This table collects calculated values for 8 germanium-doped crystals. The properties shown are maximum gap near the Fermi level, distance to the site's neighbours and change in volume per atom, and every value comes from PBEsol calculations in VASP.

| crystal | crystal structure | defect | max. gap near the Fermi level (eV) | mean distance to neighbours (Å) | change in volume (%) |
|---|---|---|---|---|---|
| MgAl2S4 | Pnma | Ge-doped, cell of 28 atoms | 1.73 | 2.36 | 0.66 |
| ScAl2InO6 | P-3m1 | Ge-doped, cell of 30 atoms | 2.28 | 1.94 | 2.14 |
| NbAsO5 | P4/nmm | Ge-doped, cell of 28 atoms | 3.32 | 1.74 | 0.07 |
| AlGa4As5 | R3m | Ge-doped, cell of 30 atoms | 0.23 | 2.51 | 0.97 |
| B3AsP2 | Pmm2 | Ge-doped, cell of 24 atoms | 0.67 | 2.27 | 4.68 |
| Si5SnC6 | P3m1 | Ge-doped, cell of 48 atoms | 0.66 | 1.97 | 0.57 |
| InAlN2 | I-42d | Ge-doped, +1.2% biaxial strain in the (001) plane, cell of 32 atoms | 1.29 | 1.96 | -0.70 |
| AlGa2N3 | I-4m2 | Ge-doped, cell of 30 atoms | 0.97 | 2.28 | 5.24 |

- Of all the crystals in the table, Ge-doped NbAsO5 has the largest maximum gap near the Fermi level, at 3.32 eV, and Ge-doped AlGa4As5 has the smallest maximum gap near the Fermi level, at 0.23 eV.
- Comparing any two crystals in the table, the one with the larger maximum gap near the Fermi level will usually have the smaller distance to the site's neighbours. This is a general pattern rather than a rule without exceptions.
- One exception is given by Ge-doped MgAl2S4 and Ge-doped Si5SnC6, with values of maximum gap near the Fermi level of 1.73 eV and 0.66 eV and values of distance to the site's neighbours of 2.36 Å and 1.97 Å. Here the crystal with the larger maximum gap near the Fermi level, Ge-doped MgAl2S4, has the larger distance to the site's neighbours.